We calculated the mean nearest-neighbour distance, work function and surface energy of 15 films that contain silicon with LDA, using CP2K, and collected the results in the table.

```
crystal         crystal structure    film  mean nearest-neighbour distance (Å)  work function (eV)  surface energy (J/m²)
Si3Ge2C(11-20)               P3m1   7.2 Å                                2.112                 4.7                   0.89
Ti2SiGe(100)                 C2/m   4.3 Å                                2.589                 3.9                   1.23
NiSi2(111)               fluorite   6.3 Å                                2.285                 4.6                   1.37
ZrSiGe(110)                  F222   4.4 Å                                2.521                 4.1                   1.74
TiNiSi4(11-20)               R-3m   9.1 Å                                2.304                 4.8                   1.77
TiNiSi2(100)               Pmn2_1   7.6 Å                                2.351                 4.5                   1.78
CoNi2Si6(100)                Immm   5.7 Å                                2.277                 5.1                   1.89
CoNiSi4(11-20)               R-3m   7.6 Å                                2.279                 5.2                   1.89
TiSi(100)                    Cmmm   7.3 Å                                2.591                 4.1                   1.92
ZrTiSi2(010)               P2_1/m   7.4 Å                                2.472                 4.0                   2.20
TiSi2(001)                   Fddd  10.7 Å                                2.486                 3.9                   2.26
CoSi(001)                   P2_13   8.8 Å                                2.265                 4.8                   2.36
TiMoSi4(110)                 F222   6.1 Å                                2.418                 4.5                   2.78
TiNiSi(110)          half-Heusler   5.9 Å                                2.293                 4.3                   2.84
SiC(10-10)              NiAs type   4.9 Å                                1.943                 5.9                   3.21
```

Knowing the mean nearest-neighbour distance of a crystal here tells you little about its surface energy. Take the 3 crystals that contain germanium. Their mean surface energy is 1.29 J/m², against 2.19 J/m² for the others.